Each row of the table is one of 20 point defects in crystals that contain magnesium, and the columns give the maximum gap near the Fermi level and maximum atomic spin moment. All values come from calculations with PBEsol, run in Quantum ESPRESSO.

| crystal | crystal structure | defect | max. gap near the Fermi level (eV) | max. spin moment of an atom (μB) |
|---|---|---|---|---|
| MgZn2In2O6 | R3m | 5.56% N | 0.9 | 0.28 |
| Mg3ZnO4 | C2/m | Mg vacancy (site 2 of 2), cell of 31 atoms | 3.4 | 0.17 |
| MgZn2O3 | C2/m | Zn vacancy (site 2 of 2), cell of 23 atoms | 1.9 | 0.18 |
| Mg5ZnO6 | C2/m | 10% Au | 0.7 | 0.42 |
| MgGa2GeN4 | Pmm2 | Mg-on-Ge antisite, cell of 32 atoms | 1.8 | 0.00 |
| MgZnSiO4 | Cm | B-doped, cell of 28 atoms | 2.6 | 0.20 |
| Mg4ZrTiO8 | C2/m | Mg vacancy (4-fold site), cell of 27 atoms | 2.4 | 0.74 |
| Mg2ZrO4 | Imma | Zr vacancy, cell of 27 atoms | 3.2 | 0.66 |
| Mg2TiSiO6 | R3 | Ti vacancy, cell of 39 atoms | 2.6 | 0.47 |
| MgTiB2O6 | R-3 | B vacancy, cell of 39 atoms | 2.5 | 0.50 |
| Mg6ZnO7 | C2/m | Mg vacancy (site 2 of 3), cell of 41 atoms | 3.8 | 0.20 |
| MgZnW2O8 | P2 | W vacancy (site 2 of 2), cell of 23 atoms | 2.3 | 0.97 |
| Mg2SiO4 | spinel | Al-doped, cell of 28 atoms | 4.8 | 0.12 |
| MgO | rock salt | H interstitial, cell of 33 atoms | 2.2 | 0.40 |
| MgGeO3 | Cm | 25% Cu | 0.2 | 0.57 |
| MgGeN2 | P3m1 | Ge-on-Mg antisite, cell of 36 atoms | 0.3 | 0.00 |
| MgZnSe2 | R3m | 7.14% P | 1.3 | 0.22 |
| Mg2Zn3O5 | Imm2 | Ni-doped, cell of 30 atoms | 0.6 | 1.47 |
| Mg3GaInO6 | R3m | P-doped, cell of 33 atoms | 1.3 | 0.33 |
| MgF2 | P4_2/mnm | Se-doped, −1% biaxial strain in the (001) plane, cell of 24 atoms | 3.2 | 0.44 |

Comparing the maximum atomic spin moment with the maximum gap near the Fermi level across the table, no clear pattern appears. Among the crystals, 16 contain oxygen. Their mean maximum atomic spin moment is 0.48 μB, compared with 0.17 μB for the others.